**Formation energy, density and mean nearest-neighbour distance across crystals that contain scandium**

Below you'll find formation energy, density and mean nearest-neighbour distance for 16 crystals that contain scandium. These are calculated values. I used SevenNet 0.13.0 with SevenNet-l3i5. The mean atomic mass isn't a calculated result. It follows from the formula.

```
crystal,formation energy (eV/atom),density (g/cm³),mean nearest-neighbour distance (Å),mean atomic mass (u)
Ba2ScTaO6 (Fm-3m),-3.188,6.88,2.22,60
BaSc2ZrO6 (I-42m),-3.162,5.18,2.16,41
La2ScGaO6 (C2/m),-3.094,6.32,2.09,49
SrSc2TiO6 (R32),-3.084,4.13,1.98,32
ScTaSi2O8 (I-4m2),-2.935,5.33,1.71,34
Ca2ScNbO6 (P4/mmm),-2.933,3.91,2.13,31
Sc4S3O3 (P2/m),-2.422,3.41,2.26,32
Sc2Pb3O5F2 (I4/mmm),-2.404,7.36,2.25,69
ScGaIn2O6 (R3),-2.088,6.04,2.07,44
La2ScO2 (I4/mmm),-2.087,4.25,2.73,71
Sc2CO (R-3m),-1.938,4.03,2.28,29
Sc2AlInN4 (Cm),-1.125,5.33,2.17,36
YSc3AlInP6 (Pmm2),-1.002,3.91,2.64,46
Sc3AlC (Pm-3m),-0.644,3.14,2.44,35
Sc2AlSb3 (P-6m2),-0.591,5.17,2.95,80
ScTaFe2 (Heusler),-0.249,9.62,2.66,84
```

ScTaSi2O8 has the smallest mean nearest-neighbour distance here, 1.71 Å. At the other end is Sc2AlSb3, with 2.95 Å. Formation energy and mean nearest-neighbour distance tend to go together. Where the formation energy is higher, the mean nearest-neighbour distance is usually larger too.

Compare ScGaIn2O6 with Ba2ScTaO6. ScGaIn2O6 has a higher formation energy (-2.088 eV/atom against -3.188 eV/atom). Its mean nearest-neighbour distance, though, is smaller: 2.07 Å against 2.22 Å. For La2ScO2 the formation energy is -2.087 eV/atom, for ScGaIn2O6 it is -2.088 eV/atom, so nearly the same. The mean nearest-neighbour distance is 2.73 Å for La2ScO2 but 2.07 Å for ScGaIn2O6.